Mean nearest-neighbour distance and formation energy computed for crystals that contain phosphorus

We calculate the mean nearest-neighbour distance and formation energy of 6 crystals that contain phosphorus with vdW-DF3-opt1 in Quantum ESPRESSO, and the following table reports the results. We derive the mean atomic mass from the formula alone, not from the calculations.

```
crystal   structure  mean atomic mass (u)  mean nearest-neighbour distance (Å)  formation energy (eV/atom)
BaMg2AsP       P3m1                  58.4                                2.771                       -1.01
SrMg2AsP       P3m1                  48.4                                2.727                       -1.03
InB2SbP2       P3m1                  53.4                                2.165                        0.23
Al2PN          P3m1                  24.7                                2.034                       -0.80
AgPN2         I-42d                  41.7                                1.829                       -0.19
B3P2N          Cmcm                  18.1                                1.595                       -0.33
```

- The mean nearest-neighbour distance spans a range from 1.595 Å for B3P2N to 2.771 Å for BaMg2AsP.
- As a rule, though not without exception, the crystals with the higher mean atomic mass also show the larger mean nearest-neighbour distance.
- One exception concerns InB2SbP2 and SrMg2AsP: InB2SbP2 has the higher mean atomic mass, 53.4 u compared with 48.4 u, but its mean nearest-neighbour distance, 2.165 Å, is smaller than the 2.727 Å of SrMg2AsP.